**Crystals that contain calcium: elastic constant C11, mean nearest-neighbour distance and Young's modulus**

Calculations with PET-OMat-S, carried out in UPET, provide the elastic constant C11, mean nearest-neighbour distance and Young's modulus of the 11 crystals that contain calcium listed in the table below.

```
crystal                C11 (GPa)  mean nearest-neighbour distance (Å)  Young's modulus (GPa)
Ca2SnPb3Sb2 (P-4m2)           48                                3.441                  30.21
SrCaS2 (P4/mmm)               95                                2.950                  85.43
CaMgTeSe (R3m)                79                                2.914                  65.90
CaY2Ge2 (P4/mbm)             106                                2.868                  93.23
CaMg2AsP (P3m1)              107                                2.706                  91.07
CaY2SnS6 (P-6m2)              70                                2.607                  20.59
CaClF (P4/nmm)                96                                2.579                  61.17
CaFe2PbO6 (P4/mmm)           224                                2.089                 191.78
CaCuO2 (P4/mmm)              284                                2.080                 162.98
Ca4Sc2Mn2O11 (P4/mmm)        291                                2.065                 175.34
CaBe2CS (P3m1)               196                                2.030                 166.87
```

A tendency can be observed for the mean nearest-neighbour distance to be smaller in crystals whose elastic constant C11 is higher, though not without exceptions. Compared with CaY2SnS6, SrCaS2 has the higher elastic constant C11 (95 GPa against 70 GPa) and nevertheless the larger mean nearest-neighbour distance (2.950 Å against 2.607 Å), contrary to the tendency. The same irregularity appears for CaMg2AsP relative to CaClF. Here CaMg2AsP has the higher elastic constant C11 of the two, with 107 GPa against 96 GPa, and yet its mean nearest-neighbour distance is larger, amounting to 2.706 Å as against 2.579 Å for CaClF. Among these crystals, the mean nearest-neighbour distance is largest for Ca2SnPb3Sb2 (3.441 Å) and smallest for CaBe2CS (2.030 Å).